Computed bulk modulus and density: crystals of three elements

For 17 crystals of three elements, bulk modulus and density were calculated with SevenNet-0, using SevenNet.

| crystal | structure | bulk modulus (GPa) | density (g/cm³) |
|---|---|---|---|
| Li2MgAg | Pmma | 32 | 3.359 |
| V4AlSe8 | F-43m | 54 | 5.270 |
| LiInO | P4/mmm | 61 | 5.503 |
| Ga7As2P5 | R3m | 69 | 4.356 |
| CuAu3Sn4 | C2/m | 70 | 10.344 |
| BaCuO3 | P6_3/mmc | 79 | 5.860 |
| ZnCuSi | P-62m | 113 | 6.001 |
| AlCu4Si | P-6m2 | 130 | 6.838 |
| Fe2PdPt | Pmmm | 132 | 12.410 |
| Al2NiCu | Cm | 136 | 5.710 |
| TiTaAl2 | Pmmm | 143 | 7.131 |
| BeAl2Ni3 | P-3m1 | 171 | 5.971 |
| Ta3AsP2 | Imm2 | 178 | 11.329 |
| CoMoSi | half-Heusler | 183 | 7.196 |
| Ni2Cu2N | P4/mmm | 215 | 8.045 |
| TaW3Mo3 | Cm | 265 | 14.790 |
| TaMoN2 | Imm2 | 319 | 11.720 |

- Where the density is higher, the bulk modulus is usually higher too.
- CuAu3Sn4 does not fit this trend. Its density is higher than that of BeAl2Ni3 (10.344 g/cm³ against 5.971 g/cm³), yet its bulk modulus is lower (70 GPa against 171 GPa).
- Of all crystals here, TaW3Mo3 has the highest density and Li2MgAg the lowest.
- The 4 crystals that contain tantalum have a mean density of 11.242 g/cm³, the others one of 6.682 g/cm³.